For 7 films with (101) faces that contain silicon, the mean nearest-neighbour distance, surface energy and density of states near the Fermi level were calculated with PBEsol using GPAW 26.7.0. The results are tabulated below.

| crystal | crystal structure | film | mean nearest-neighbour distance (Å) | surface energy (J/m²) | DOS within 0.2 eV of the Fermi level (states/eV per atom) |
|---|---|---|---|---|---|
| Re2Si(101) | I4/mmm | 11.1 Å | 2.51 | 3.620 | 0.70 |
| Ta2Si(101) | I4/mcm | 3.9 Å | 2.58 | 2.712 | 0.87 |
| WSi2(101) | I4/mmm | 14.8 Å | 2.57 | 2.415 | 0.37 |
| Zr2Si(101) | I4/mcm | 10.3 Å | 2.71 | 2.191 | 0.79 |
| LaMn2Si2(101) | I4/mmm | 11.1 Å | 2.47 | 1.965 | 0.79 |
| NiRuSi4(101) | P4/mmm | 6.3 Å | 2.31 | 1.282 | 0.42 |
| CoPtSi4(101) | P4/mmm | 6.4 Å | 2.31 | 1.186 | 0.21 |

The surface energy mostly rose with the mean nearest-neighbour distance across the table. Against this, Zr2Si(101) had a larger mean nearest-neighbour distance than Re2Si(101) (2.71 Å and 2.51 Å), while its surface energy was lower (2.191 J/m² and 3.620 J/m²).